### Table of linear thermal expansion coefficient at 300 K and Poisson's ratio: crystals that contain boron

Below are linear thermal expansion coefficient at 300 K and Poisson's ratio for 17 crystals that contain boron. The values come from PET-OMAD-S calculations run in UPET 0.3.1.

```
crystal   structure  linear thermal expansion at 300 K (×10⁻⁶/K)  Poisson's ratio
B4Sb3P        P-43m                                          3.5            0.240
Ga3BN4        P-43m                                          3.5            0.260
GaB3P4        P-43m                                          3.8            0.214
SrB6          Pm-3m                                          5.5            0.160
ZrB2         P6/mmm                                          6.0            0.151
Zr2TiB6        R-3m                                          6.1            0.145
ZrTa2B6        R-3m                                          6.4            0.197
Y2MgB6         R-3m                                          7.5            0.163
YRh3B         Pm-3m                                          7.5            0.304
LuNi2B2C     I4/mmm                                          7.8            0.328
HfAl3B8      P6/mmm                                          8.8            0.247
Sc3TlB        Pm-3m                                          8.9            0.229
Ni2B         I4/mcm                                         10.1            0.328
Sc3PbB        Pm-3m                                         10.2            0.168
LuY2B6         R-3m                                         11.1            0.162
AlB2         P6/mmm                                         11.8            0.262
Lu2ZrB6        R-3m                                         20.6            0.141
```

Ni2B and Sc3PbB have nearly the same linear thermal expansion coefficient at 300 K, 10.1 ×10⁻⁶/K and 10.2 ×10⁻⁶/K. Their Poisson's ratio differs clearly: 0.328 against 0.168. Across these crystals, Poisson's ratio does not follow linear thermal expansion coefficient at 300 K in any clear way. Split the table into the 4 crystals that contain zirconium and the rest. The mean Poisson's ratio is 0.159 in the first group and 0.236 in the second.